Comparing maximum atomic spin moment and maximum gap near the Fermi level among point defects in crystals that contain nitrogen

In this example we consider 12 point defects in crystals that contain nitrogen. For each of them the maximum atomic spin moment and maximum gap near the Fermi level were calculated at the SCAN level using VASP, and the results are collected in the following table. Before these calculations were made, the structures were relaxed with PBEsol.

| crystal | crystal structure | defect | max. spin moment of an atom (μB) | max. gap near the Fermi level (eV) |
|---|---|---|---|---|
| Ca2ZnN2 | I4/mmm | N vacancy, cell of 24 atoms | 0.037 | 0.83 |
| ScAlGa2N4 | P-42m | Pb-doped, cell of 32 atoms | 0.145 | 1.48 |
| ScAl2GaN4 | Pm | N vacancy (next to 1 Al, 1 Ga and 2 Sc), cell of 31 atoms | 0.156 | 1.35 |
| Sc3In2N5 | C2/m | Pb-doped, cell of 30 atoms | 0.184 | 0.99 |
| TaNbAl2N4O2 | P1 | Si-doped, cell of 30 atoms | 0.194 | 1.07 |
| Al2GaN3 | Cm | Hg-doped, cell of 36 atoms | 0.297 | 2.41 |
| Si3N4 | I-43d | Ge-doped, cell of 28 atoms | 0.312 | 2.23 |
| BN | – | Ge-doped, sheet, cell of 32 atoms | 0.359 | 2.65 |
| Al3InN4 | P-43m | In vacancy, cell of 31 atoms | 0.488 | 1.47 |
| Si3Ge3N8 | R3 | Si vacancy, cell of 27 atoms | 0.567 | 1.74 |
| Al3NO3 | R-3m | Al vacancy (next to 1 N and 3 O), cell of 27 atoms | 0.709 | 2.69 |
| Si2GeN4 | P2_1/m | Si vacancy (site 2 of 2), cell of 27 atoms | 0.721 | 2.40 |

- Of the crystals in the table, the Al vacancy in Al3NO3 has the largest maximum gap near the Fermi level, 2.69 eV, and the N vacancy in Ca2ZnN2 has the smallest, 0.83 eV.
- In most cases, a crystal whose maximum gap near the Fermi level is larger also has a maximum atomic spin moment that is larger.
- The trend does not hold for Pb-doped ScAlGa2N4 and Si-doped TaNbAl2N4O2. Although the maximum gap near the Fermi level of Pb-doped ScAlGa2N4 is larger (1.48 eV compared with 1.07 eV), its maximum atomic spin moment of 0.145 μB is smaller than the 0.194 μB of Si-doped TaNbAl2N4O2.
- Another exception is found when Hg-doped Al2GaN3 is compared with the In vacancy in Al3InN4. The maximum gap near the Fermi level of Hg-doped Al2GaN3 is larger, at 2.41 eV compared with 1.47 eV for the In vacancy in Al3InN4, but its maximum atomic spin moment of 0.297 μB is smaller than the value of 0.488 μB for the In vacancy in Al3InN4.
- Although Ge-doped BN and the Al vacancy in Al3NO3 have almost equal maximum gap near the Fermi level, 2.65 eV and 2.69 eV, their values of maximum atomic spin moment are clearly different, 0.359 μB and 0.709 μB.